Computed volume per atom, density of states near the Fermi level and formation energy of crystals that contain sulfur

For 7 crystals that contain sulfur I computed volume per atom, density of states near the Fermi level and formation energy at the PBEsol level in VASP. The table gives the values.

```
crystal              volume per atom (Å³)  DOS within 0.2 eV of the Fermi level (states/eV per atom)  formation energy (eV/atom)
GaAgSeS (Pm)                         18.8                                                        0.4                     -0.2691
CoCu2SnS4 (I-42m)                    18.7                                                        0.5                     -0.3366
Cd3TeSeS (I4mm)                      23.4                                                        0.2                     -0.3774
Zn4PbSe2S3 (I4mm)                    20.1                                                        0.1                     -0.4371
Na2HgSnTe2S2 (Fmm2)                  31.9                                                        0.1                     -0.4878
Li2NbOsS6 (R-3)                      17.1                                                        0.7                     -0.6507
La2TiVS6 (Fm-3m)                     19.6                                                        0.5                     -1.5502
```

On the whole, a larger volume per atom goes with a lower density of states near the Fermi level in this table. This does not hold for Cd3TeSeS and Zn4PbSe2S3. Although Cd3TeSeS has the larger volume per atom (23.4 Å³ against 20.1 Å³), its density of states near the Fermi level of 0.2 states/eV per atom is higher than that of Zn4PbSe2S3, 0.1 states/eV per atom. The 3 crystals that contain selenium have a mean density of states near the Fermi level of 0.2 states/eV per atom. The others have a mean of 0.5 states/eV per atom.